**Table of Young's modulus, density and maximum zone-centre phonon frequency without LO shift for a set of crystals of space group Pmmm that contain silicon**

The table below lists the Young's modulus, density and maximum zone-centre phonon frequency without LO shift of 11 crystals of space group Pmmm that contain silicon, as calculated with PET-OMAD-S in UPET. It should be stated that the mean atomic mass follows from the formula alone and is not a calculated quantity.

```
crystal      mean atomic mass (u)  Young's modulus (GPa)  density (g/cm³)  max. phonon at Γ, no LO shift (cm⁻¹)
ZrTaSi2                      82.1                 145.22             8.29                                   402
Ti3TaSi2Ge2                  65.7                 122.44             7.18                                   377
TiNbSiGe                     60.4                 140.41             6.45                                   376
ZrNbSi2                      60.1                 139.30             6.06                                   398
HfTi2NbSi4                   59.9                 100.06             6.50                                   384
Ti3NbSi2Ge2                  54.7                 117.97             5.99                                   372
ZrVSi2                       49.6                 154.60             5.47                                   408
Ti2SiGe                      49.1                 102.73             5.50                                   362
V4Si3Ge                      45.1                 198.28             5.79                                   415
ZrTi7Si8                     40.7                 127.05             4.65                                   382
Ti3VSi4                      38.4                 141.82             4.62                                   407
```

- Of the crystals in the table, V4Si3Ge has the highest maximum zone-centre phonon frequency without LO shift, at 415 cm⁻¹, and Ti2SiGe the lowest, at 362 cm⁻¹.
- Where the Young's modulus is higher, the maximum zone-centre phonon frequency without LO shift is usually higher too.
- TiNbSiGe and HfTi2NbSi4 form an exception: the higher Young's modulus belongs to TiNbSiGe (140.41 GPa, compared with 100.06 GPa), whereas its maximum zone-centre phonon frequency without LO shift (376 cm⁻¹) is lower than that of HfTi2NbSi4 (384 cm⁻¹).
- Along ZrVSi2 408 cm⁻¹, ZrNbSi2 398 cm⁻¹, ZrTaSi2 402 cm⁻¹, where a single element descends its group, the maximum zone-centre phonon frequency without LO shift rises at some steps and falls at others.
- A distinction can be drawn between the 3 crystals that contain vanadium, with a mean maximum zone-centre phonon frequency without LO shift of 410 cm⁻¹, and the rest, with 382 cm⁻¹.